## Table: minimum direct gaps, crystals of space group P3m1 that contain selenium

Calculated minimum direct gaps for 9 crystals of space group P3m1 that contain selenium (r2SCAN, GPAW 26.7.0). The crystal structures used here come from relaxations done with PBEsol. The mean atomic mass is not a calculated result but follows from the formula.

| crystal | minimum direct gap (eV) | mean atomic mass (u) |
|---|---|---|
| Mg3Se2S | 3.380 | 43.82 |
| ZnCd3SeS3 | 1.230 | 72.22 |
| Cd6TeSe3S2 | 0.304 | 91.92 |
| ZnPbTeSe | 1.432 | 119.79 |
| ZnCd2Se3 | 1.179 | 87.85 |
| MgZnSe2 | 2.275 | 61.91 |
| MgHgTeSe | 0.365 | 107.87 |
| Cd2SeS | 1.233 | 83.96 |
| Cd2HgTe2Se | 0.361 | 126.60 |

Mg3Se2S has the largest minimum direct gap, at 3.380 eV. Cd6TeSe3S2 has the smallest, at 0.304 eV. On the whole, crystals with a larger minimum direct gap have a lower mean atomic mass, though not without exception. ZnPbTeSe goes against this: its minimum direct gap is larger than that of ZnCd2Se3 (1.432 eV against 1.179 eV), yet its mean atomic mass of 119.79 u is higher than the 87.85 u of ZnCd2Se3. Mean minimum direct gap: 0.615 eV for the 4 crystals that contain tellurium, 1.859 eV for the rest.